## Films with (001) faces and their computed electron affinity, ionisation energy and band gap

For 6 films with (001) faces, we calculated electron affinity, ionisation energy and band gap with HSE06+D3(BJ) as implemented in VASP, and the results are collected below. The geometries come from an earlier relaxation with PBEsol.

```
crystal        crystal structure                    film  electron affinity (eV)  ionisation energy (eV)  band gap (eV)
MgF2(001)                 rutile                  13.7 Å                   1.484                     9.6          8.074
BaSe(001)              rock salt                  16.4 Å                   2.142                     4.8          2.661
SnO2(001)                      –   8 Å, O at the surface                   6.295                     8.4          2.123
Sn3S2O4(001)                   –   8 Å, S at the surface                   5.507                     7.2          1.734
Sn3Se2O4(001)                  –  8 Å, Se at the surface                   5.101                     6.5          1.382
Na3AlP2(001)                Ibam                   4.5 Å                   1.938                     3.2          1.306
```

Knowing the band gap of a crystal here tells you little about its electron affinity. The largest electron affinity in the table belongs to SnO2(001) (6.295 eV), the smallest to MgF2(001) (1.484 eV). A mean electron affinity of 5.634 eV holds for the 3 crystals that contain oxygen, while the rest average 1.855 eV.